For 6 crystals of space group Pmm2, the volume per atom, Young's modulus, longitudinal speed of sound and transverse speed of sound were calculated with PBE using VASP. The results are given in the table below.

| crystal | volume per atom (Å³) | Young's modulus (GPa) | longitudinal speed of sound (km/s) | transverse speed of sound (km/s) |
|---|---|---|---|---|
| TaVN2 | 9.877 | 568.84 | 7.628 | 4.649 |
| ScCuTeO | 18.637 | 91.45 | 4.624 | 2.512 |
| Al3BSb2As2 | 23.997 | 92.32 | 5.197 | 2.953 |
| AlGaIn2As3P | 25.674 | 83.67 | 4.675 | 2.654 |
| AlGaBiP | 26.481 | 74.37 | 4.168 | 2.361 |
| CaCdAsI | 39.828 | 13.51 | 2.604 | 1.152 |

- With 39.828 Å³, CaCdAsI showed the largest volume per atom of all entries. At the other end, the volume per atom of TaVN2 was 9.877 Å³.
- In most cases, a higher Young's modulus was accompanied by a smaller volume per atom.
- For Al3BSb2As2 and ScCuTeO, the relation was reversed: Al3BSb2As2 had the higher Young's modulus (92.32 GPa, compared with 91.45 GPa), yet its volume per atom (23.997 Å³) was larger than that of ScCuTeO (18.637 Å³).
- Grouping the crystals showed that the 3 that contain arsenic had an average volume per atom of 29.833 Å³, while the remaining ones had an average of 18.332 Å³.